### The elastic constant C12, formation energy and minimum optical phonon frequency of crystals that contain cobalt

Calculations with PET-OMat-S in UPET gave the elastic constant C12, formation energy and minimum optical phonon frequency of 9 crystals that contain cobalt. These values are collected in the table.

| crystal | C12 (GPa) | formation energy (eV/atom) | min. optical phonon at Γ (cm⁻¹) |
|---|---|---|---|
| Mn15Co (Pm-3m) | 139 | 0.049 | -58.4 |
| Co6Ni5Rh (P3m1) | 136 | 0.028 | 36.8 |
| MnCo8Ni (P3m1) | 85 | 0.015 | 48.2 |
| Mn3CoTe4 (P-3m1) | 30 | -0.111 | 60.7 |
| Fe2Co5Ni (P4/mmm) | 67 | 0.023 | 61.9 |
| VCr5Co4 (P4/mmm) | 119 | 0.124 | 81.4 |
| Fe8Co3Ni (Pm-3m) | 117 | 0.485 | 108.0 |
| MnFe2Co9 (P4/mmm) | 93 | 0.029 | 108.4 |
| Mg2CoAg (P4/mmm) | 59 | -0.019 | 114.0 |

The formation energy tends to follow the elastic constant C12. It is mostly higher where the elastic constant C12 is higher. Mn15Co is an exception. Its elastic constant C12 is higher than that of Fe8Co3Ni, 139 GPa against 117 GPa. Yet its formation energy is lower, 0.049 eV/atom against 0.485 eV/atom. In formation energy, Fe8Co3Ni leads the table with 0.485 eV/atom. Mn3CoTe4 comes last with -0.111 eV/atom. 3 crystals in the table contain iron. Their mean formation energy is 0.179 eV/atom. The others average 0.014 eV/atom. Read negative phonon frequencies in the table as imaginary. Where they occur, the structure is not stable in this form.